In a series of VASP calculations with rVV10, the density of states near the Fermi level and substitution energy were determined for 11 point defects in crystals that contain tin, and the table summarizes the outcome.

```
crystal    crystal structure                                                               defect  DOS within 0.4 eV of the Fermi level (states/eV per atom)  substitution energy (eV)
CuSnO2                  P4mm                                           In-doped, cell of 32 atoms                                                       0.28                     -1.71
CuSn3O4                 P4mm                                           Ga-doped, cell of 32 atoms                                                       0.13                     -1.39
SnPbTeSe2                R3m                                            I-doped, cell of 35 atoms                                                       0.50                     -1.13
HgSnTeSe                  Pm  In-doped, −1.6% biaxial strain in the (100) plane, cell of 32 atoms                                                       0.35                     -0.75
TiVSn2Se8                 Cm                                            I-doped, cell of 24 atoms                                                       0.48                     -0.74
ZrSn3Se8                P2/m                                           Al-doped, cell of 36 atoms                                                       0.39                     -0.62
PtSnSe4                P-3m1                                           Ga-doped, cell of 24 atoms                                                       0.22                     -0.04
WMoSn2S8                Pmm2                                           Ga-doped, cell of 24 atoms                                                       0.38                     -0.01
CdSnTeSe                 R3m                                           In-doped, cell of 28 atoms                                                       0.22                      0.03
NbSn2S6                P-3m1                                           Se-doped, cell of 36 atoms                                                       0.26                      0.42
NbSnSeS3                  Cm                                           Sb-doped, cell of 36 atoms                                                       0.28                      0.90
```

Of all the crystals listed, Sb-doped NbSnSeS3 shows the highest substitution energy (0.90 eV) and In-doped CuSnO2 the lowest (-1.71 eV). The values of density of states near the Fermi level give no useful indication of the substitution energy within this set of crystals. Averaged over the 3 crystals that contain sulfur, the substitution energy comes to 0.44 eV, compared with -0.79 eV for the others.

The defects carry no charge, and their energies assume that atoms are exchanged with the pure elements.